**Overview of formation energy and density of states near the Fermi level in crystals that contain silicon**

The values below are formation energy and density of states near the Fermi level of 9 crystals that contain silicon, computed with r2SCAN as implemented in VASP 6.6.1.

```
crystal    structure  formation energy (eV/atom)  DOS within 0.2 eV of the Fermi level (states/eV per atom)
Si7Ge           R-3m                       0.006                                                        0.4
Si5GeC4        I-4m2                      -0.038                                                        0.1
ZrTiW2Si4       Pmm2                      -0.211                                                        0.4
TiTa2WSi4       Pmm2                      -0.228                                                        0.4
Pt2Si       P6_3/mmc                      -0.438                                                        0.4
Nb2MoSi6        C222                      -0.488                                                        0.3
PtRuSiGe          Pm                      -0.541                                                        0.1
ThGaSi         I-4m2                      -0.653                                                        0.6
ZrTaSi        P4/nmm                      -0.757                                                        0.4
```

Across the table, knowing the formation energy of a crystal says little about its density of states near the Fermi level. Averaged over the 3 crystals that contain germanium, the formation energy is -0.191 eV/atom, compared with -0.463 eV/atom for the rest.